For 6 crystals of three elements, the elastic constant C33, c-axis thermal expansion coefficient at 300 K and Debye temperature were calculated with PET-OMAD-S using UPET 0.3.1. The results are tabulated below. The mean atomic masses were derived from the formulas alone.

| crystal | structure | C33 (GPa) | c-axis thermal expansion coefficient at 300 K (×10⁻⁶/K) | elastic Debye temperature (K) | mean atomic mass (u) |
|---|---|---|---|---|---|
| Rb2HgO2 | I4/mmm | 75.29 | 12.5 | 171.54 | 80.7 |
| Zn2SeS | P3m1 | 132.73 | 7.0 | 308.36 | 60.4 |
| Al2AsP | R-3m | 140.16 | -23.9 | 430.19 | 40.0 |
| TaSiAs | P4/nmm | 311.07 | 7.2 | 406.90 | 94.7 |
| Al2GaN3 | I4/mmm | 391.63 | 10.7 | 941.75 | 27.6 |
| B2PN | P3m1 | 618.38 | 2.5 | 1136.36 | 16.7 |

Across the table, the Debye temperature ranged from 171.54 K for Rb2HgO2 to 1136.36 K for B2PN. Where the elastic constant C33 was higher, the Debye temperature was usually higher too. TaSiAs (elastic constant C33 311.07 GPa, Debye temperature 406.90 K) and Al2AsP (elastic constant C33 140.16 GPa, Debye temperature 430.19 K) did not fit: the crystal with the higher elastic constant C33 had the lower Debye temperature.